## Ionisation energy, band gap and electron affinity in a set of films that contain selenium

Here we have calculated the ionisation energy, band gap and electron affinity for 8 films that contain selenium, using LDA as the method and GPAW as the program, and collected the results in a table. The geometry of each crystal was taken from a previous relaxation, which used PBEsol as its method.

| crystal | crystal structure | film | ionisation energy (eV) | band gap (eV) | electron affinity (eV) |
|---|---|---|---|---|---|
| MgZnSe2(11-20) | P3m1 | 10.2 Å | 6.194 | 2.2 | 4.03 |
| Zn2TeSe(100) | Pmn2_1 | 8.3 Å | 5.764 | 2.0 | 3.78 |
| ZnCdSe2(11-20) | P3m1 | 6.2 Å | 6.077 | 1.9 | 4.20 |
| Cd2HgTe2Se(11-20) | P3m1 | 4.5 Å | 5.543 | 1.6 | 3.94 |
| LiBiTeSe(100) | Pmn2_1 | 4.5 Å | 5.071 | 1.2 | 3.90 |
| CdSe(110) | zinc blende | 10.8 Å | 5.850 | 1.1 | 4.77 |
| KHgSe(001) | – | 7 Å, K at the surface | 3.555 | 0.9 | 2.66 |
| NaInSe2(11-20) | R-3m | 5.9 Å | 4.822 | 0.7 | 4.07 |

Reading down the column, we find that the ionisation energy is highest for MgZnSe2(11-20), at 6.194 eV, and lowest for KHgSe(001), at 3.555 eV. There is a clear trend between the ionisation energy and the band gap. On the whole, the crystals with a higher ionisation energy also show a larger band gap. An exception can be found in CdSe(110) and Cd2HgTe2Se(11-20). With 5.850 eV, CdSe(110) has a higher ionisation energy than Cd2HgTe2Se(11-20) with 5.543 eV, yet its band gap (1.1 eV) is smaller than the band gap of Cd2HgTe2Se(11-20) (1.6 eV).